## Computed formation energy, band gap and mean nearest-neighbour distance of crystals that contain magnesium

The values in this table are formation energy, band gap and mean nearest-neighbour distance for 14 crystals that contain magnesium, calculated in CP2K at the PBE level.

```
crystal	structure	formation energy (eV/atom)	band gap (eV)	mean nearest-neighbour distance (Å)
MgGe2B2	Pnnm	0.36	0.00	2.13
Mg6BiSbAs2	Fmm2	-0.36	0.00	2.78
MgO2	I4_1/amd	-0.79	0.00	2.02
Ca2MgCuPd	Imm2	-0.39	0.00	2.85
CaMg2AsN	C2/m	-0.70	0.61	2.27
Mg2PbSe3	P-3m1	-0.95	0.94	2.86
MgSiP2	I-42d	-0.44	1.74	2.34
SrMgHfTiO6	Pmmm	-2.93	2.01	2.14
MgCdGe2O6	R3	-1.68	2.03	1.96
Mg3SeS2	I-4m2	-1.31	2.63	2.51
Mg4ZrTiO8	C2/m	-2.82	2.94	2.01
Mg2ZrGeO6	R3	-2.50	3.59	1.99
MgSiO3	R-3c	-2.48	3.61	1.70
MgSiN2	R-3m	-0.89	4.04	2.01
```

On the whole, the formation energy goes down as the band gap goes up: where the band gap is larger, the formation energy is usually lower. MgSiN2 goes against this. Its band gap is larger than that of SrMgHfTiO6 (4.04 eV against 2.01 eV), yet its formation energy is higher (−0.89 eV/atom against −2.93 eV/atom).